For 20 crystals of space group C2/m, the maximum zone-centre phonon frequency without LO shift and minimum optical phonon frequency were calculated with SevenNet-l3i5, using SevenNet 0.13.0, and the results are collected in the following table. The mean atomic mass given in the table is not a result of the calculations but follows directly from the formula.

```
crystal    max. phonon at Γ, no LO shift (cm⁻¹)  min. optical phonon at Γ (cm⁻¹)  mean atomic mass (u)
Ca4TaPS8                                    379                          -332.84                    45
Ta2Cl                                       223                           -95.82                   132
Ga6FeMo                                     176                           -83.30                    71
LuGaO3                                      688                           -57.20                    59
In6Br5Cl                                     80                           -47.13                    94
Cd4PbSe5                                    152                            35.77                   105
GaBiO3                                      579                            42.48                    65
Ca4TeCI2                                    476                            44.33                    69
V2PtP2Br2                                   468                            70.46                    74
Zr7NbN8                                     505                            77.37                    53
Hf7NbN8                                     517                            85.09                    91
Nb2O5                                       927                            88.93                    38
HfV2C3                                      726                            96.37                    53
Sr2PtSO6                                    724                            98.33                    50
Sc3In2N5                                    546                           111.23                    43
Li5TaO5                                     717                           114.54                    27
Mg3Zn2O5                                    521                           129.54                    28
Ti7NbN8                                     585                           132.46                    34
Na2ZnGeO4                                   570                           138.98                    31
YScN2                                       592                           139.44                    40
```

The maximum zone-centre phonon frequency without LO shift ranges from 80 cm⁻¹ for In6Br5Cl to 927 cm⁻¹ for Nb2O5. In general, the mean atomic mass decreases as the maximum zone-centre phonon frequency without LO shift increases, although the correspondence is not strict. One departure concerns HfV2C3 and Mg3Zn2O5. With a maximum zone-centre phonon frequency without LO shift of 726 cm⁻¹, HfV2C3 exceeds Mg3Zn2O5 (521 cm⁻¹), while its mean atomic mass, at 53 u, is higher than that of Mg3Zn2O5, at 28 u.

Where the table lists a negative phonon frequency, the frequency is in fact imaginary, and the structure cannot be regarded as stable in this form.